**Computed density, band gap and lattice parameter a for a set of crystals of space group I-42d**

For 9 crystals of space group I-42d, the density, band gap and lattice parameter a were calculated with r2SCAN+D3(BJ). The program used was VASP. The table below shows the results. Unlike the other columns, the mean atomic mass is fixed by the formula and needs no calculation.

| crystal | mean atomic mass (u) | density (g/cm³) | band gap (eV) | a (Å) |
|---|---|---|---|---|
| AlAuTe2 | 119.8 | 6.751 | 0.8 | 6.224 |
| AlAuSe2 | 95.5 | 6.664 | 0.7 | 5.863 |
| MgCdTe2 | 98.0 | 4.804 | 2.2 | 6.465 |
| MgGeAs2 | 61.7 | 4.223 | 1.3 | 5.930 |
| SnS2 | 60.9 | 3.736 | 2.2 | 5.622 |
| GeS2 | 45.6 | 3.244 | 2.9 | 5.542 |
| MgSiN2 | 20.1 | 3.202 | 4.1 | 4.575 |
| SiS2 | 30.7 | 2.371 | 3.4 | 5.442 |
| MgSiP2 | 28.6 | 2.319 | 1.6 | 5.693 |

As a rule of thumb for this table, the higher the density, the higher the mean atomic mass. Not every pair of crystals follows it. Compare AlAuSe2 and MgCdTe2. AlAuSe2 has the higher density, 6.664 g/cm³ against 4.804 g/cm³. Its mean atomic mass, however, is lower: 95.5 u against 98.0 u.

At first it may seem odd that MgCdTe2 has the heavier atoms but the lower density. Density, however, is the mean atomic mass divided by the volume per atom. The volume per atom of MgCdTe2 is 33.864 Å³, against 23.790 Å³ for AlAuSe2, and this difference in volume is large enough to decide the comparison. Consider the series SiS2 2.371 g/cm³, GeS2 3.244 g/cm³, SnS2 3.736 g/cm³. One element is replaced by the next one down the same group, and each time the density increases.